### Volume per atom and minimum direct gap of crystals that contain bromine

For this report, 13 crystals that contain bromine were studied. Their volume per atom and minimum direct gap, as calculated with r2SCAN+rVV10 in VASP 6.6.1, are shown in the table.

```json
[
  {"crystal": "CdBr2", "structure": "R-3m", "volume per atom (Å³)": 28.8, "minimum direct gap (eV)": 3.5},
  {"crystal": "AuBr", "structure": "P4_2/ncm", "volume per atom (Å³)": 27.4, "minimum direct gap (eV)": 1.8},
  {"crystal": "Bi2BrClO2", "structure": "P4mm", "volume per atom (Å³)": 19.7, "minimum direct gap (eV)": 3.1},
  {"crystal": "HfBr4", "structure": "P-43m", "volume per atom (Å³)": 36.2, "minimum direct gap (eV)": 4.5},
  {"crystal": "PbBr4", "structure": "P-43m", "volume per atom (Å³)": 35.3, "minimum direct gap (eV)": 0.6},
  {"crystal": "LiBr", "structure": "I4/mmm", "volume per atom (Å³)": 23.9, "minimum direct gap (eV)": 5.5},
  {"crystal": "HgBr", "structure": "I4/mmm", "volume per atom (Å³)": 30.2, "minimum direct gap (eV)": 2.8},
  {"crystal": "ScAgBr4", "structure": "P2/m", "volume per atom (Å³)": 28.4, "minimum direct gap (eV)": 1.7},
  {"crystal": "BeBrCl", "structure": "Pbam", "volume per atom (Å³)": 24.2, "minimum direct gap (eV)": 6.4},
  {"crystal": "K2BrCl", "structure": "R-3m", "volume per atom (Å³)": 32.6, "minimum direct gap (eV)": 5.2},
  {"crystal": "NaBr", "structure": "rock salt", "volume per atom (Å³)": 25.5, "minimum direct gap (eV)": 5.0},
  {"crystal": "Mg2PBr", "structure": "R3m", "volume per atom (Å³)": 26.8, "minimum direct gap (eV)": 0.8},
  {"crystal": "LiAlBr4", "structure": "P-4m2", "volume per atom (Å³)": 24.7, "minimum direct gap (eV)": 1.2}
]
```

HfBr4 has the largest volume per atom in the table (36.2 Å³), while the smallest volume per atom belongs to Bi2BrClO2 (19.7 Å³). In this table, there is no clear relation between the volume per atom and the minimum direct gap.